Calculations with PBE in VASP give the minimum optical phonon frequency, density, band gap and maximum zone-centre phonon frequency without LO shift of the 7 crystals that contain rubidium listed here.

```
crystal,structure,min. optical phonon at Γ (cm⁻¹),density (g/cm³),band gap (eV),"max. phonon at Γ, no LO shift (cm⁻¹)"
RbTaO3,cubic perovskite,-146,7.75,2.016,466.14
Rb2IBr,P4/mmm,34,3.82,3.257,87.13
Rb2WCl6,Fm-3m,38,3.55,0.000,333.93
Rb2NiTe2,Immm,40,4.61,0.372,228.76
RbCdF3,cubic perovskite,56,4.64,3.128,382.43
Rb4SeS4,P-43m,32,2.87,1.469,267.14
RbSrLaWO6,F-43m,-156,6.10,2.533,830.61
```

The highest density in the table belongs to RbTaO3 (7.75 g/cm³), the lowest to Rb4SeS4 (2.87 g/cm³). As a rule, the crystals with the higher density are also those whose maximum zone-centre phonon frequency without LO shift is higher. The trend does not hold everywhere. Compared with Rb4SeS4, Rb2IBr has a higher density (3.82 g/cm³ against 2.87 g/cm³), but its maximum zone-centre phonon frequency without LO shift is lower (87.13 cm⁻¹ against 267.14 cm⁻¹).

In the table of phonon frequencies, negative values stand for imaginary frequencies, which indicate that the structure is not stable in this form.